Given below are electron affinity and minimum direct gap of 8 films that contain antimony, as calculated with HSE06+D3(BJ) using VASP. Prior to these calculations, all structures had been relaxed with PBEsol.

| crystal | crystal structure | film | electron affinity (eV) | minimum direct gap (eV) |
|---|---|---|---|---|
| Al2In3SbAs4(010) | Cm | 4.3 Å | 3.38 | 2.36 |
| GaInSbP(11-20) | R3m | 4.2 Å | 3.39 | 2.31 |
| InSb(10-10) | wurtzite | 4.0 Å | 3.40 | 2.05 |
| AlGaSbP(11-20) | P3m1 | 8.2 Å | 3.59 | 1.93 |
| In3Sb2P(010) | Imm2 | 13.4 Å | 3.89 | 1.05 |
| AlSb(110) | zinc blende | 8.7 Å | 3.98 | 1.87 |
| BiSbTe2S(010) | Cm | 8.4 Å | 4.00 | 1.09 |
| GaInSb2(11-20) | R3m | 6.7 Å | 4.41 | 0.92 |

GaInSb2(11-20) has the largest electron affinity in the table, at 4.41 eV. Al2In3SbAs4(010) has the smallest, at 3.38 eV. A larger electron affinity mostly goes with a smaller minimum direct gap here. Compare AlSb(110) (electron affinity 3.98 eV, minimum direct gap 1.87 eV) with In3Sb2P(010) (electron affinity 3.89 eV, minimum direct gap 1.05 eV). AlSb(110) has the larger electron affinity, yet the larger minimum direct gap. For AlSb(110) and BiSbTe2S(010), the electron affinity is nearly identical (3.98 eV, 4.00 eV), while the minimum direct gap is clearly different (1.87 eV, 1.09 eV).